# Summary of effective hole mass and formation energy for crystals that contain yttrium

Listed here are 11 crystals that contain yttrium with their effective hole mass and formation energy, all calculated at the optB88-vdW level using SIESTA.

```
crystal,structure,hole mass (mₑ),formation energy (eV/atom)
YScIn2N4,Pmm2,0.70,-1.1255
Y2SnPbO6,R32,2.55,-2.5645
CsYCdN2,P222,1.25,-0.5936
LuYO3,P3m1,0.88,-3.8931
YScAl2O6,P-3m1,1.19,-3.5887
CsRbY2Cd2N4,P222,1.17,-0.5700
Y6ScInN8,P2/m,0.44,-1.9470
YAlN2,P3m1,1.71,-1.6931
YAlO3,cubic perovskite,0.75,-3.6025
LaYO3,P3m1,1.11,-3.8397
Y2TiPbO6,R32,4.03,-3.0324
```

Y2TiPbO6 has the largest effective hole mass in the table (4.03 mₑ), and Y6ScInN8 the smallest effective hole mass (0.44 mₑ). Across these crystals, the formation energy shows no clear trend with the effective hole mass.